## Table of mean nearest-neighbour distance and work function for films that contain magnesium

This entry collects mean nearest-neighbour distance and work function of 10 films that contain magnesium, each obtained with PBE in VASP.

| crystal | crystal structure | film | mean nearest-neighbour distance (Å) | work function (eV) |
|---|---|---|---|---|
| EuMg(110) | CsCl type | 11.3 Å | 3.3857 | 2.94 |
| Mg7Ag2Au3(0001) | – | 13 Å, Ag at the surface | 2.7051 | 4.01 |
| Mg2Cd(001) | Cmcm | 5.0 Å | 3.0772 | 3.83 |
| Li3Mg2(110) | – | 9 Å, Li at the surface | 2.9167 | 3.24 |
| Li2Mg2Sc(110) | – | 9 Å, Sc at the surface | 2.9534 | 3.31 |
| LiMg2Ag(110) | Heusler | 11.8 Å | 2.8515 | 3.86 |
| Mg2ZnAl3(11-20) | – | 9 Å, Zn at the surface | 2.7923 | 4.22 |
| MgSiP2(10-10) | R-3m | 4.1 Å | 2.3964 | 4.91 |
| Mg2Fe3Rh5(110) | – | 11 Å, Mg at the surface | 2.5417 | 4.18 |
| Mg5CdO6(100) | C2/m | 4.6 Å | 2.0353 | 3.84 |

The work function ranges from 2.94 eV for EuMg(110) to 4.91 eV for MgSiP2(10-10). In general, the work function is smaller where the mean nearest-neighbour distance is larger.

Compare Mg2ZnAl3(11-20) with Mg5CdO6(100): the mean nearest-neighbour distance is 2.7923 Å against 2.0353 Å, while the work function is 4.22 eV against 3.84 eV, so the work function of Mg2ZnAl3(11-20) is larger despite its larger mean nearest-neighbour distance. Mg2Cd(001) and Li3Mg2(110) likewise break the trend. The mean nearest-neighbour distance of Mg2Cd(001) is larger, at 3.0772 Å compared with 2.9167 Å, whereas its work function is larger: 3.83 eV against 3.24 eV for Li3Mg2(110). The mean work function is 3.47 eV for the 3 crystals that contain lithium and 3.99 eV for all others.